# The mean nearest-neighbour distance and density of crystals of space group P-6

For this report I calculated the mean nearest-neighbour distance and density of 6 crystals of space group P-6 with WC, using GPAW 26.7.0, and the results are collected in the table. The mean atomic mass follows from the formula of each crystal and was not obtained from the calculations.

```
crystal      mean nearest-neighbour distance (Å)  mean atomic mass (u)  density (g/cm³)
Fe6SiGeSn                                 2.3891                  61.6            8.027
Ni3Pd3Si2Ge                               2.3734                  69.3            9.057
Fe6SiGeB                                  2.2502                  49.6            7.600
ZrTaC2                                    2.1589                  74.0            9.344
TaNbC2                                    2.1547                  74.5           10.338
TaMoC2                                    2.1061                  75.2           10.998
```

As far as I can see, the mean atomic mass tends to be lower where the mean nearest-neighbour distance is larger, with some exceptions. I noticed at least one case that does not fit. With 2.3891 Å, the mean nearest-neighbour distance of Fe6SiGeSn is larger than the 2.2502 Å of Fe6SiGeB, but the mean atomic mass of Fe6SiGeSn is higher, at 61.6 u against 49.6 u. I found the largest mean nearest-neighbour distance for Fe6SiGeSn, at 2.3891 Å, while the smallest belongs to TaMoC2, at 2.1061 Å.